For this entry we calculated the mean nearest-neighbour distance and density of 14 crystals that contain arsenic, using r2SCAN as implemented in VASP. The mean atomic mass column is taken from the formula, not from any of the runs.

```
crystal       structure  mean nearest-neighbour distance (Å)  mean atomic mass (u)  density (g/cm³)
CaAs              P-62m                                2.773                  57.5              3.6
In3SbAs2          I-4m2                                2.691                 102.7              5.6
AlIn5As6             Cm                                2.578                  87.6              5.3
Ta2Nb2AsP3           C2                                2.539                  89.4              9.1
BaCu2AsP           P4mm                                2.497                  74.1              5.2
GaAl3As4             Pm                                2.454                  56.3              4.1
Ga4As2BrCl           Pm                                2.448                  68.0              4.1
Ga7As6P              R3                                2.421                  69.2              5.1
Al2AsP             P3m1                                2.395                  40.0              3.1
Al3InBAs5           R3m                                2.368                  58.1              4.3
ZnAg2HgAs2S6         P1                                2.338                  68.7              5.2
Ga4In3As5N2         R3m                                2.300                  73.3              5.7
Al4AsN3           Pm-3m                                2.217                  28.1              4.3
B3SbAs2            P3m1                                2.095                  50.7              5.5
```

The highest density belongs to Ta2Nb2AsP3, with 9.1 g/cm³, and the lowest density to Al2AsP, with 3.1 g/cm³. On the whole, the density goes up as the mean atomic mass goes up. Expect some exceptions. For Ga4As2BrCl and B3SbAs2 the rule breaks down. The mean atomic mass is 68.0 u for Ga4As2BrCl and 50.7 u for B3SbAs2, while the density is 4.1 g/cm³ for Ga4As2BrCl and 5.5 g/cm³ for B3SbAs2, so the density of Ga4As2BrCl is lower. For Ga4As2BrCl the atoms are heavier than for B3SbAs2, yet Ga4As2BrCl is less dense. The reason is that they take up more room, 27.53 Å³ per atom compared with 15.20 Å³, and density is mean atomic mass over volume per atom. Averaged over the 5 crystals that contain aluminium, the density is 4.2 g/cm³, compared with 5.5 g/cm³ for the remaining ones.

A calculation like this cannot show whether each crystal can be made, and a few of them are known only on paper.